### Crystals that contain aluminium: basal-plane Drude plasma energy, mean nearest-neighbour distance, density of states near the Fermi level and product of resistivity and mean free path

Calculated basal-plane Drude plasma energy, mean nearest-neighbour distance, density of states near the Fermi level and product of resistivity and mean free path of 7 crystals that contain aluminium (AM05, VASP).

```
crystal         basal-plane Drude plasma energy (eV)  mean nearest-neighbour distance (Å)  DOS within 0.2 eV of the Fermi level (states/eV per atom)  resistivity × mean free path (×10⁻¹⁶ Ω m²)
TiAl3 (I4/mmm)                                 4.364                                 2.70                                                       0.43                                       14.45
AlRe2 (I4/mmm)                                 5.112                                 2.62                                                       0.44                                       11.90
AlAu2 (I4/mmm)                                 7.915                                 2.72                                                       0.24                                       10.94
AlB2 (P6/mmm)                                  8.339                                 1.95                                                       0.12                                        9.06
AlNi (P4/mmm)                                  7.168                                 2.48                                                       0.41                                        7.33
Al3Ag (I4/mmm)                                10.326                                 2.85                                                       0.34                                        6.71
AlP2 (P6/mmm)                                 12.544                                 2.52                                                       0.40                                        5.00
```

The basal-plane Drude plasma energy is highest for AlP2 (12.544 eV) and lowest for TiAl3 (4.364 eV). Crystals with a higher basal-plane Drude plasma energy mostly have a smaller product of resistivity and mean free path. Compared with AlNi, AlAu2 has the higher basal-plane Drude plasma energy (7.915 eV against 7.168 eV), yet its product of resistivity and mean free path of 10.94 ×10⁻¹⁶ Ω m² is larger than the 7.33 ×10⁻¹⁶ Ω m² of AlNi.